### Surface energy and mean nearest-neighbour distance of films that contain gallium

The table below lists the surface energy and mean nearest-neighbour distance of 8 films that contain gallium. I calculated all values with PET-MAD-S 1.6 in UPET.

| crystal | crystal structure | film | surface energy (J/m²) | mean nearest-neighbour distance (Å) |
|---|---|---|---|---|
| Ga3Bi2As(010) | Imm2 | 19.4 Å | 0.4 | 2.5615 |
| GaIn2SbP2(11-20) | P3m1 | 8.5 Å | 0.5 | 2.5064 |
| Ga2GeTe(110) | I-42d | 12.6 Å | 0.6 | 2.5019 |
| Al2Ga3As5(100) | Imm2 | 8.1 Å | 0.7 | 2.4359 |
| Al3Ga2SbAs4(11-20) | R3m | 4.1 Å | 0.6 | 2.4180 |
| Ga2TeS2(100) | I4_1md | 7.2 Å | 0.5 | 2.3834 |
| Ga2AsP(11-20) | P3m1 | 5.9 Å | 0.7 | 2.3566 |
| AlGa2P3(100) | Imm2 | 11.7 Å | 0.9 | 2.3391 |

No crystal in the table has a mean nearest-neighbour distance above that of Ga3Bi2As(010) (2.5615 Å) or below that of AlGa2P3(100) (2.3391 Å). On the whole, mean nearest-neighbour distance falls as surface energy rises in this table, though not in every case. Not every pair fits. The mean nearest-neighbour distance of Ga2GeTe(110) is larger than that of Ga2TeS2(100) (2.5019 Å against 2.3834 Å), although the surface energy of Ga2GeTe(110) is higher (0.6 J/m² against 0.5 J/m²).